Density and Poisson's ratio of crystals that contain gallium

The table below lists the density and Poisson's ratio of 9 crystals that contain gallium, which we calculate with SevenNet-0 in SevenNet.

| crystal | density (g/cm³) | Poisson's ratio |
|---|---|---|
| LuGaAg2O4 (C2/m) | 7.65 | 0.38 |
| Zr6Ga2Ag (P-62m) | 6.91 | 0.45 |
| GaInAsN (R3m) | 5.76 | 0.44 |
| GaSb (zinc blende) | 5.29 | 0.33 |
| Zn3AlGaO6 (R3m) | 5.22 | 0.37 |
| AlGa2N3 (P3m1) | 5.08 | 0.29 |
| AlGa3In2As6 (P3m1) | 4.94 | 0.32 |
| KNaGa2O4 (P-1) | 4.65 | 0.31 |
| Al2GaP3 (P3m1) | 2.87 | 0.34 |

The density ranges from 2.87 g/cm³ for Al2GaP3 to 7.65 g/cm³ for LuGaAg2O4. The table shows a tendency for Poisson's ratio and density to rise together. The tendency does not hold for Al2GaP3 and AlGa2N3. With 0.34 against 0.29, Al2GaP3 has the higher Poisson's ratio, yet its density (2.87 g/cm³) is lower than that of AlGa2N3 (5.08 g/cm³). Averaging the density gives 4.53 g/cm³ over the 4 crystals that contain aluminium and 6.05 g/cm³ over the others.